# Band gap, density and volume per atom calculated for crystals of three elements

We calculated the band gap, density and volume per atom of 19 crystals of three elements with r2SCAN+D3(BJ)-ATM+SOC, using the unnamed plane-wave code, and collect the results in the table below. The column for the mean atomic mass contains values derived from the chemical formulae, not from the calculations.

```
crystal	band gap (eV)	mean atomic mass (u)	density (g/cm³)	volume per atom (Å³)
YAuGe (P6_3mc)	0.0	119.5	9.6	20.596
Nb4CN2 (I-4m2)	0.0	58.8	8.1	12.052
GaIrO4 (I4_1md)	0.0	54.3	8.8	10.248
MoSO (P4/nmm)	0.0	48.0	5.7	13.933
TaNb2N3 (R32)	0.0	68.1	10.5	10.765
LiYGe (P6_3mc)	0.0	56.2	4.7	19.745
AlIrO4 (I4_1md)	0.0	47.2	8.1	9.702
HgZnTe2 (R3m)	0.2	130.3	6.9	31.298
GaTlS2 (P-6m2)	0.8	84.6	5.7	24.567
Pt3SnS8 (P-3m1)	1.2	80.0	6.6	20.162
PtSnS4 (P2/m)	1.3	73.7	5.8	21.124
Zn5CdTe6 (P31m)	1.4	100.4	5.7	29.200
KAgO (I4/mmm)	1.9	54.3	4.2	21.541
KLiO (I4/mmm)	2.0	20.7	1.8	19.329
Be5CdTe6 (P31m)	2.1	76.9	5.3	24.066
Hf2GeN4 (I-42d)	2.1	69.4	9.1	12.636
NaTaO3 (cubic perovskite)	2.7	50.4	6.9	12.205
LaCuO2 (R-3m)	2.7	58.6	5.4	17.961
LaAlO3 (cubic perovskite)	4.0	42.8	6.6	10.793
```

With a volume per atom of 31.298 Å³, HgZnTe2 stands at the upper end of the range, while AlIrO4, at 9.702 Å³, marks the lower end. For the majority of entries, a crystal whose mean atomic mass is higher than that of another also has a larger volume per atom.

Comparing TaNb2N3 and KLiO shows a deviation from this behaviour, since TaNb2N3 combines a higher mean atomic mass (68.1 u against 20.7 u) with a volume per atom that is smaller (10.765 Å³ against 19.329 Å³). Separating the 3 crystals that contain tellurium from the rest gives mean values of the volume per atom of 28.188 Å³ and 16.085 Å³, respectively.